# Computed minimum direct gap and density, crystals that contain scandium

This data set lists the minimum direct gap and density of 8 crystals that contain scandium. All values were calculated with LDA+U in VASP.

```
crystal    structure  minimum direct gap (eV)  density (g/cm³)
Sc2Ti2Se7       C2/m                     0.42              4.3
Sc2Ti2S7        C2/m                     0.75              2.7
ScPb2SbO6       Amm2                     1.16              8.6
ScVPb2O6        Amm2                     1.99              7.8
ScNbPb2O6       Amm2                     2.37              8.0
ScTaPb2O6       Amm2                     2.57              9.3
Sc2O3          P-3m1                     3.84              4.3
Sc2Ti2O7        C2/m                     3.95              3.5
```

There is no discernible trend connecting density with minimum direct gap in this set. Moving down the group in the series Sc2Ti2O7 3.95 eV, Sc2Ti2S7 0.75 eV, Sc2Ti2Se7 0.42 eV, the minimum direct gap goes down with each step.